None of the numbers below were measured. The bulk modulus and elastic constant C44 of these 12 crystals that contain silicon were calculated with PET-OMAD-S in UPET.

```
crystal,bulk modulus (GPa),C44 (GPa)
SiC7 (P3m1),330.82,293
FeSi (CsCl type),240.01,139
Si3Ge3N8 (R3),222.95,102
Pt6Si2Ge (P-62m),210.02,84
Ru4Si3Ge (R3),189.27,77
Pd2Pt2SiGe3 (I4mm),153.34,55
Al4SiC2 (R-3m),120.22,72
Si5Ge4Sn3C4 (P3m1),96.61,45
SrCu2SiS4 (I-42m),62.15,25
CaAl2Si2 (P-3m1),58.96,36
BaLaAl2Si2 (P6/mmm),50.40,34
SiPb3S8 (R-3m),33.25,17
```

SiC7 has the highest bulk modulus in the table, at 330.82 GPa, and SiPb3S8 the lowest, at 33.25 GPa. A higher elastic constant C44 mostly comes with a higher bulk modulus. Not every crystal fits. Al4SiC2 has an elastic constant C44 of 72 GPa and Pd2Pt2SiGe3 one of 55 GPa, so the elastic constant C44 of Al4SiC2 is higher. Yet the bulk modulus of Al4SiC2 is lower: 120.22 GPa against 153.34 GPa. Split the table in two. The 3 crystals that contain aluminium average 76.53 GPa in bulk modulus, the others 170.94 GPa.